The table below lists the densities of states near the Fermi level of 7 crystals of two elements, as calculated with PBEsol in SIESTA. The column for mean atomic mass requires no calculation, since it is determined by the formula.

| crystal | DOS within 0.2 eV of the Fermi level (states/eV per atom) | mean atomic mass (u) |
|---|---|---|
| CuAu3 (Cu3Au type) | 0.32 | 163.61 |
| SnP (zinc blende) | 0.99 | 74.84 |
| NiBr3 (R-3c) | 1.08 | 74.60 |
| MnCu3 (Cmmm) | 0.46 | 61.39 |
| CoCu (Cmmm) | 0.93 | 61.24 |
| V2Al (I4/mmm) | 0.90 | 42.96 |
| Ti2N (I4_1/amd) | 0.41 | 36.58 |

The values of density of states near the Fermi level are bounded by those of NiBr3 and CuAu3, at 1.08 states/eV per atom and 0.32 states/eV per atom respectively. The values of mean atomic mass and density of states near the Fermi level do not appear to be related in any systematic way here. For the 3 entries that contain copper, the mean density of states near the Fermi level amounts to 0.57 states/eV per atom, as against 0.84 states/eV per atom for the remainder.